**Overview of maximum atomic spin moment, volume per atom and formation energy in crystals that contain bismuth**

The table lists the maximum atomic spin moment, volume per atom and formation energy of 8 crystals that contain bismuth, calculated with PBEsol in the unnamed plane-wave code. Values of mean atomic mass follow from each formula and are not outputs of the calculations.

\begin{tabular}{lrrrrr}
\hline
crystal & structure & max. spin moment of an atom (μB) & volume per atom (Å³) & mean atomic mass (u) & formation energy (eV/atom) \\
\hline
EuIn2Bi2 & P-3m1 & 6.889 & 31.74 & 159.91 & -0.30 \\
LiMnBi2 & P4/nmm & 3.367 & 22.86 & 119.96 & 0.08 \\
In2Co3Pd3Bi2 & Pmm2 & 1.325 & 17.69 & 114.37 & 0.06 \\
La2TiBiO6 & R3 & 0.107 & 15.69 & 63.07 & -2.77 \\
Ba2VBiO6 & Pm & 0.297 & 18.15 & 63.06 & -2.20 \\
MnBiO3 & R3c & 3.239 & 11.98 & 62.38 & -1.47 \\
ScFeBi2O6 & P4/mmm & 2.063 & 11.97 & 61.48 & -1.62 \\
LaFe2BiO6 & R32 & 2.379 & 11.12 & 55.56 & -1.85 \\
\hline
\end{tabular}

Of all entries, LiMnBi2 has the highest formation energy, 0.08 eV/atom, and La2TiBiO6 the lowest, -2.77 eV/atom. Where the formation energy is higher, the maximum atomic spin moment is usually larger too. In2Co3Pd3Bi2 has a higher formation energy than MnBiO3 (0.06 eV/atom against -1.47 eV/atom), yet its maximum atomic spin moment is smaller: 1.325 μB against 3.239 μB. A mean formation energy of -1.98 eV/atom holds for the 5 crystals that contain oxygen, and a mean of -0.05 eV/atom for all others.